## Results for crystals that contain oxygen: volume per atom, band gap and density

This table gives computed volume per atom, band gap and density for 9 crystals that contain oxygen. The calculations used LDA as implemented in CP2K.

| crystal | volume per atom (Å³) | band gap (eV) | density (g/cm³) |
|---|---|---|---|
| B6O (R-3m) | 7.1 | 2.026 | 2.7 |
| Ni3O2 (R-3m) | 10.3 | 0.000 | 6.7 |
| CaTiO3 (cubic perovskite) | 11.1 | 1.790 | 4.1 |
| Sc2ZnO4 (spinel) | 11.4 | 3.016 | 4.6 |
| GaAgO2 (P6_3/mmc) | 11.7 | 0.697 | 7.4 |
| GaInCdO4 (Imma) | 12.4 | 1.117 | 6.9 |
| ZnCdSnO4 (Imma) | 12.5 | 0.426 | 6.9 |
| CdPbO3 (R-3c) | 13.9 | 0.000 | 8.8 |
| In4O3 (P2_1/m) | 16.3 | 0.000 | 7.4 |

We observe an inverse trend between the density and the band gap. Exceptions may occur. GaAgO2 and Ni3O2 run against this trend. GaAgO2 has the higher density (7.4 g/cm³ against 6.7 g/cm³). Yet its band gap is larger (0.697 eV against 0.000 eV).

Band gaps calculated with LDA are usually smaller than measured ones. The volumes here come from LDA, which usually underestimates them slightly. As a result, densities are slightly overestimated.